Computed surface energy, mean nearest-neighbour distance, ionisation energy and minimum direct gap across films with (11-20) faces

For 11 films with (11-20) faces, surface energy, mean nearest-neighbour distance, ionisation energy and minimum direct gap were calculated with SIESTA 5.4.2 at the WC level, and the results are collected below.

```
crystal          crystal structure    film  surface energy (J/m²)  mean nearest-neighbour distance (Å)  ionisation energy (eV)  minimum direct gap (eV)
AgInTe2(11-20)                 R3m   9.3 Å                  0.224                                 2.76                    5.06                    0.698
InBP2(11-20)                   R3m   3.7 Å                  0.290                                 2.06                    5.42                    1.277
K4NaCl5(11-20)                R-3m   8.8 Å                  0.309                                 2.94                    5.58                    4.763
ZnCdTeSe(11-20)                R3m   6.6 Å                  0.407                                 2.53                    5.39                    1.709
In2SbAs(11-20)                 R3m   8.9 Å                  0.452                                 2.70                    4.68                    0.777
SnPbSeS(11-20)                 R3m  10.5 Å                  0.502                                 2.72                    4.29                    0.742
GaInAsP(11-20)                 R3m   8.1 Å                  0.570                                 2.45                    5.03                    1.348
LuF3(11-20)                  P-3m1   5.8 Å                  0.583                                 2.14                    7.76                    6.459
AlInAs2(11-20)                 R3m   8.4 Å                  0.646                                 2.51                    5.11                    1.388
SrCuSb(11-20)             P6_3/mmc   4.5 Å                  0.947                                 2.70                    3.66                    1.281
MgZn2N2(11-20)               P-3m1   9.9 Å                  2.100                                 1.95                    4.17                    0.399
```

Crystals with a larger minimum direct gap mostly have a higher ionisation energy as well, though not in every case. Against this trend, SrCuSb(11-20) has a larger minimum direct gap than AgInTe2(11-20) (1.281 eV and 0.698 eV), but its ionisation energy of 3.66 eV is lower than the 5.06 eV of AgInTe2(11-20). Another exception concerns GaInAsP(11-20) and InBP2(11-20). With 1.348 eV against 1.277 eV, GaInAsP(11-20) has the larger minimum direct gap of the two, but its ionisation energy (5.03 eV) is lower than that of InBP2(11-20) (5.42 eV).